Crystals that contain ruthenium: density, formation energy and volume per atom

The table lists the density, formation energy and volume per atom of 7 crystals that contain ruthenium, calculated with MACE-MPA-0 in MACE 0.3.16.

\begin{tabular}{lrrrr}
\hline
crystal & structure & density (g/cm³) & formation energy (eV/atom) & volume per atom (Å³) \\
\hline
Sr2HfRuO6 & C2/m & 6.9 & -2.734 & 13.27 \\
Ca2LaRuO6 & R-3 & 4.8 & -2.523 & 14.27 \\
Sr3Ru2SnO9 & Cmmm & 6.2 & -2.013 & 13.07 \\
Ta2Co3NiRu2 & C2/m & 12.6 & -0.212 & 13.21 \\
RuGe2 & fluorite & 8.0 & -0.051 & 17.11 \\
RuRe & R-3m & 16.4 & 0.051 & 14.53 \\
CoRu2 & P-62m & 11.2 & 0.110 & 12.89 \\
\hline
\end{tabular}

A higher density is, for the most part, accompanied by a higher formation energy. The tendency does not hold for Sr2HfRuO6 and Ca2LaRuO6. Although Sr2HfRuO6 has a higher density (6.9 g/cm³, against 4.8 g/cm³ for Ca2LaRuO6), its formation energy of -2.734 eV/atom is lower than the -2.523 eV/atom of Ca2LaRuO6. Separating the table into the 3 crystals that contain oxygen and the rest gives mean values of density of 6.0 g/cm³ and 12.0 g/cm³, respectively.

Whether all of these crystals can be made is not addressed by calculations of this type, and some of them are purely hypothetical.